**Films with (100) faces, calculated surface energy, density of states near the Fermi level and work function**

The surface energy, density of states near the Fermi level and work function below were calculated for 13 films with (100) faces with PBE, using CP2K 2026.2.

```json
[
  {"crystal": "NbV(100)", "crystal structure": "Cmmm", "film": "8.0 Å", "surface energy (J/m²)": 2.3, "DOS within 0.2 eV of the Fermi level (states/eV per atom)": 1.3, "work function (eV)": 3.554},
  {"crystal": "Hf4ZnSi(100)", "crystal structure": "I422", "film": "9.9 Å", "surface energy (J/m²)": 2.2, "DOS within 0.2 eV of the Fermi level (states/eV per atom)": 0.9, "work function (eV)": 3.021},
  {"crystal": "TiMoC(100)", "crystal structure": "I-4m2", "film": "8.5 Å", "surface energy (J/m²)": 2.1, "DOS within 0.2 eV of the Fermi level (states/eV per atom)": 0.8, "work function (eV)": 3.872},
  {"crystal": "TaWO4(100)", "crystal structure": "Cmmm", "film": "7.0 Å", "surface energy (J/m²)": 1.3, "DOS within 0.2 eV of the Fermi level (states/eV per atom)": 0.7, "work function (eV)": 4.741},
  {"crystal": "VWN2(100)", "crystal structure": "Imm2", "film": "5.7 Å", "surface energy (J/m²)": 2.6, "DOS within 0.2 eV of the Fermi level (states/eV per atom)": 0.7, "work function (eV)": 4.462},
  {"crystal": "TiSi2(100)", "crystal structure": "Fddd", "film": "4.8 Å", "surface energy (J/m²)": 2.0, "DOS within 0.2 eV of the Fermi level (states/eV per atom)": 0.6, "work function (eV)": 3.926},
  {"crystal": "MnP(100)", "crystal structure": "Pnma", "film": "5.2 Å", "surface energy (J/m²)": 2.2, "DOS within 0.2 eV of the Fermi level (states/eV per atom)": 0.6, "work function (eV)": 4.648},
  {"crystal": "W2MoSi6(100)", "crystal structure": "Fmmm", "film": "4.6 Å", "surface energy (J/m²)": 2.2, "DOS within 0.2 eV of the Fermi level (states/eV per atom)": 0.6, "work function (eV)": 4.685},
  {"crystal": "NiAs2(100)", "crystal structure": "Pnnm", "film": "7.0 Å", "surface energy (J/m²)": 1.2, "DOS within 0.2 eV of the Fermi level (states/eV per atom)": 0.5, "work function (eV)": 4.782},
  {"crystal": "WP(100)", "crystal structure": "Pnma", "film": "11.5 Å", "surface energy (J/m²)": 2.2, "DOS within 0.2 eV of the Fermi level (states/eV per atom)": 0.5, "work function (eV)": 4.928},
  {"crystal": "PtGe2(100)", "crystal structure": "Pnnm", "film": "14.6 Å", "surface energy (J/m²)": 1.4, "DOS within 0.2 eV of the Fermi level (states/eV per atom)": 0.4, "work function (eV)": 4.849},
  {"crystal": "NiSi(100)", "crystal structure": "Pnma", "film": "10.3 Å", "surface energy (J/m²)": 2.1, "DOS within 0.2 eV of the Fermi level (states/eV per atom)": 0.4, "work function (eV)": 4.742},
  {"crystal": "AlCu(100)", "crystal structure": "C2/m", "film": "15.9 Å", "surface energy (J/m²)": 1.5, "DOS within 0.2 eV of the Fermi level (states/eV per atom)": 0.3, "work function (eV)": 3.994}
]
```

Density of states near the Fermi level ranges from 0.3 states/eV per atom for AlCu(100) to 1.3 states/eV per atom for NbV(100). A larger work function tends to go with a lower density of states near the Fermi level. Against this tendency, the work function of TaWO4(100) exceeds that of AlCu(100) (4.741 eV against 3.994 eV), while its density of states near the Fermi level is higher: 0.7 states/eV per atom against 0.3 states/eV per atom. VWN2(100) and TiSi2(100) are another exception. VWN2(100) has the larger work function (4.462 eV against 3.926 eV), yet its density of states near the Fermi level is higher than that of TiSi2(100) (0.7 states/eV per atom against 0.6 states/eV per atom).